For 13 crystals that contain potassium, the minimum direct gaps were calculated with r2SCAN using VASP. The results are collected in the following table. The geometries were not relaxed in these calculations but taken from an earlier relaxation with PBEsol. The mean atomic mass listed in the table is not a calculated result. It follows directly from the chemical formula.

```
crystal     structure  minimum direct gap (eV)  mean atomic mass (u)
K2BrClO6          R3m                      4.8                  29.0
KAlMo2O8        P-3m1                      4.3                  32.2
KScHf2O6        I-42m                      3.7                  53.7
K2NaRhF6        Fm-3m                      2.6                  31.8
K2TaNbO6       P4/mmm                      2.4                  44.8
KH2N              I-4                      2.2                  13.8
K2Na2I2O       I4/mmm                      2.0                  56.3
Cs2RbKS6           Cm                      1.8                  58.3
K2TiBr2Cl4       Imm2                      1.8                  47.5
K2ZrSb2S6         P-3                      1.8                  55.0
RbKPb2I6       P4/mmm                      1.6                 130.0
K4HgP2           R-3m                      1.4                  59.8
KSe3I             R3m                      1.2                  80.6
```

There is a general tendency for the minimum direct gap to be smaller in crystals whose mean atomic mass is higher. KAlMo2O8 and KH2N run against this tendency. KAlMo2O8 has the higher mean atomic mass of the two (32.2 u against 13.8 u), yet its minimum direct gap is larger (4.3 eV against 2.2 eV). A similar mean atomic mass does not imply a similar minimum direct gap: KAlMo2O8 (32.2 u) and K2NaRhF6 (31.8 u) have values of the minimum direct gap of 4.3 eV and 2.6 eV. Whether each of these crystals can be made is not settled by such calculations, and several exist only on paper.